### Computed band gap and effective hole mass of crystals that contain nitrogen

The table contains 9 crystals that contain nitrogen together with their band gap and effective hole mass, which were calculated with r2SCAN in VASP. The crystal structures used here had been relaxed beforehand with PBE. No calculation was needed for the mean atomic mass, as it was obtained from the formula of each crystal.

```
crystal          band gap (eV)  hole mass (mₑ)  mean atomic mass (u)
YSc2N3 (Immm)            0.421           0.366                 36.81
Sc4AlN5 (C2/m)           0.632           0.403                 27.68
ScInN2 (P4/nmm)          0.924           0.517                 46.95
HfSn2N4 (Pm)             0.977           1.562                 67.42
Al8P7N (R3m)             1.138           0.451                 27.92
HfSi4PbN8 (P1)           1.168           1.213                 43.58
YGaN2 (Cm)               1.904           1.816                 46.66
Sc2AlN3 (I-4m2)          2.493           5.001                 26.49
Si2N2O (Cmc2_1)          5.443           2.342                 20.04
```

Sc2AlN3 had the largest effective hole mass of all the crystals, 5.001 mₑ, whereas the effective hole mass of YSc2N3 was the smallest, 0.366 mₑ. I found that a larger band gap usually went together with a larger effective hole mass. Al8P7N and ScInN2 went against this. With 1.138 eV, Al8P7N had a larger band gap than ScInN2, which had 0.924 eV. Even so, the effective hole mass of Al8P7N, 0.451 mₑ, was smaller than that of ScInN2, 0.517 mₑ.